I computed the minimum optical phonon frequency, elastic constant C12 and elastic constant C13 of 9 crystals that contain sulfur at the Stillinger-Weber level with LAMMPS, and the table below summarizes the values.

| crystal | min. optical phonon at Γ (cm⁻¹) | C12 (GPa) | C13 (GPa) |
|---|---|---|---|
| Zn5Hg2SeS6 (R3m) | 26.3 | 61.71 | 62.2 |
| Zn4CdTe2S3 (R3m) | 41.5 | 76.80 | 56.9 |
| Hg6Te2SeS3 (P3m1) | 21.3 | 41.82 | 40.4 |
| Cd3Hg3TeS5 (P3m1) | 29.4 | 44.64 | 40.0 |
| Hg4Se3S (P3m1) | 32.1 | 43.51 | 39.2 |
| Hg2TeS (P3m1) | 45.1 | 40.30 | 38.9 |
| Cd6TeSe3S2 (P3m1) | 34.0 | 33.31 | 30.4 |
| CdS (wurtzite) | 96.5 | 34.37 | 30.0 |
| Cd4Se3S (P3m1) | 51.7 | 34.20 | 29.9 |

- There is a general tendency for the minimum optical phonon frequency to be lower when the elastic constant C13 is higher.
- For Zn4CdTe2S3 and Cd3Hg3TeS5, the trend is reversed: Zn4CdTe2S3 has the higher elastic constant C13 of the two (56.9 GPa and 40.0 GPa), but the minimum optical phonon frequency of Zn4CdTe2S3 (41.5 cm⁻¹) is higher than that of Cd3Hg3TeS5 (29.4 cm⁻¹).
- In this set, the minimum optical phonon frequency is highest for CdS and lowest for Hg6Te2SeS3.

Some of the crystals considered here exist only on paper, and these calculations do not establish whether they can be made.